We calculated the outward shift of the neighbours and maximum shift of a host atom of 11 point defects in crystals that contain hafnium with PBEsol, using the unnamed plane-wave code, and collected the results in the table below.

| crystal | crystal structure | defect | mean outward shift of neighbours (Å) | max. shift of a host atom (Å) |
|---|---|---|---|---|
| Zr3HfS8 | P1 | Zr vacancy (site 1 of 3), cell of 23 atoms | 0.193 | 1.2 |
| ZrHf2TiS8 | – | S vacancy (next to 1 Hf and 2 Ti), sheet, cell of 35 atoms | 0.399 | 0.4 |
| KLaHf2O6 | I-42m | La-on-Hf antisite, cell of 40 atoms | 0.176 | 0.3 |
| HfTa2Nb2C5 | Cm | C vacancy (site 1 of 5), cell of 29 atoms | 0.087 | 0.1 |
| ZrHf2C3 | P-3m1 | Zr vacancy, cell of 23 atoms | 0.089 | 0.1 |
| HfNbAlC | P-3m1 | Al vacancy, cell of 31 atoms | -0.011 | 0.1 |
| Hf2Ti3CN4 | R-3m | Ti vacancy (site 2 of 2), cell of 39 atoms | 0.080 | 0.1 |
| HfSi2 | Cmcm | Si vacancy (next to 4 Hf and 4 Si), cell of 29 atoms | -0.008 | 0.1 |
| HfRe2 | P6_3/mmc | Hf-on-Re antisite (site 2 of 2), cell of 36 atoms | 0.045 | 0.1 |
| Hf3Al4C6 | R-3m | Al-on-Hf antisite (site 2 of 2), cell of 52 atoms | -0.014 | 0.0 |
| ZrHf2N4 | Cmcm | Hf-on-Zr antisite, cell of 42 atoms | -0.013 | 0.0 |

The outward shift of the neighbours ranged from -0.014 Å for the Al-on-Hf antisite in Hf3Al4C6 to 0.399 Å for the S vacancy in ZrHf2TiS8. The data showed a general tendency for the maximum shift of a host atom to be larger where the outward shift of the neighbours was larger. Against this tendency, the outward shift of the neighbours of the S vacancy in ZrHf2TiS8 (0.399 Å) exceeded that of the Zr vacancy in Zr3HfS8 (0.193 Å), while the maximum shift of a host atom of the S vacancy in ZrHf2TiS8, at 0.4 Å, was smaller than that of the Zr vacancy in Zr3HfS8, at 1.2 Å.